## Mean nearest-neighbour distance and band gap of single layers

The mean nearest-neighbour distance and band gap below were calculated for 10 single layers with PBE, using VASP.

| crystal | mean nearest-neighbour distance (Å) | band gap (eV) |
|---|---|---|
| Co2Br3Cl3 | 2.314 | 1.01 |
| AuSb | 2.735 | 0.00 |
| NaGaO2 | 1.920 | 0.56 |
| HfW2Se3S3 | 2.498 | 0.44 |
| TiWSe4 | 2.553 | 0.00 |
| TaNbSe2S2 | 2.514 | 0.00 |
| HfSnTeSe2S | 2.661 | 0.00 |
| W3TeS5 | 2.451 | 1.66 |
| VSn2S6 | 2.477 | 0.00 |
| CdSn3O4 | 2.196 | 1.60 |

Mean band gap: 0.11 eV for the 4 crystals that contain selenium, 0.81 eV for the others. Where the band gap is larger, the mean nearest-neighbour distance is usually smaller. Not all crystals follow this. W3TeS5 has a larger band gap than NaGaO2 (1.66 eV against 0.56 eV) but a larger mean nearest-neighbour distance (2.451 Å against 1.920 Å).